Calculated band gaps of crystals of space group P4/mmm

I calculated the band gaps of 12 crystals of space group P4/mmm with LDA+U, using VASP 6.6.1, and the values are collected below. The crystal structures had been relaxed with PBEsol before these calculations. The mean atomic mass requires no calculation beyond the formula itself.

<table>
<tr><th>crystal</th><th>mean atomic mass (u)</th><th>band gap (eV)</th></tr>
<tr><td>BaSn2PbO6</td><td>67.8</td><td>1.15</td></tr>
<tr><td>Cs2CuAsF6</td><td>51.8</td><td>0.00</td></tr>
<tr><td>Cs2CuBiF6</td><td>65.2</td><td>1.10</td></tr>
<tr><td>La2AlBiO6</td><td>61.0</td><td>0.00</td></tr>
<tr><td>ZrTiPb2O6</td><td>64.9</td><td>2.20</td></tr>
<tr><td>BaZr2PbO6</td><td>62.3</td><td>3.24</td></tr>
<tr><td>BaNb2PbO6</td><td>62.6</td><td>0.00</td></tr>
<tr><td>ZrTiSn2O6</td><td>47.3</td><td>1.54</td></tr>
<tr><td>BaHf2PbO6</td><td>79.8</td><td>3.33</td></tr>
<tr><td>Ba2ZrTiO6</td><td>51.0</td><td>2.43</td></tr>
<tr><td>BaCaTi2O6</td><td>36.9</td><td>2.09</td></tr>
<tr><td>Cs2CuSbF6</td><td>56.5</td><td>0.97</td></tr>
</table>

Replacing one element by the next in its group, as in Cs2CuAsF6 0.00 eV, Cs2CuSbF6 0.97 eV, Cs2CuBiF6 1.10 eV, raises the band gap at each step. Knowing the band gap of a crystal here says little about its mean atomic mass. The mean band gap is 2.35 eV for the 4 crystals that contain zirconium and 1.08 eV for the remaining ones.